The table below lists mean nearest-neighbour distance and density for 11 crystals that contain indium, all calculated at the PBEsol level with the unnamed plane-wave code.

| crystal | structure | mean nearest-neighbour distance (Å) | density (g/cm³) |
|---|---|---|---|
| Ti12In2TlSn | P-6m2 | 2.8865 | 6.698 |
| Ti6GaIn | P-6m2 | 2.8369 | 5.891 |
| In3Cu | Immm | 2.7680 | 7.752 |
| AlIn3Au2Sb6 | C222 | 2.6955 | 6.566 |
| In7As6P | R3 | 2.6052 | 5.484 |
| Al3In2As4P | Imm2 | 2.4614 | 4.393 |
| GaInAsN | Pmc2_1 | 2.1404 | 6.121 |
| InPS4 | I-4 | 2.1261 | 3.176 |
| AlIn3PN3 | P3m1 | 2.1147 | 5.686 |
| GaInN2 | P-3m1 | 2.0679 | 6.767 |
| GaInCuO4 | R3m | 1.9695 | 6.410 |

No clear connection between mean nearest-neighbour distance and density appears in these results.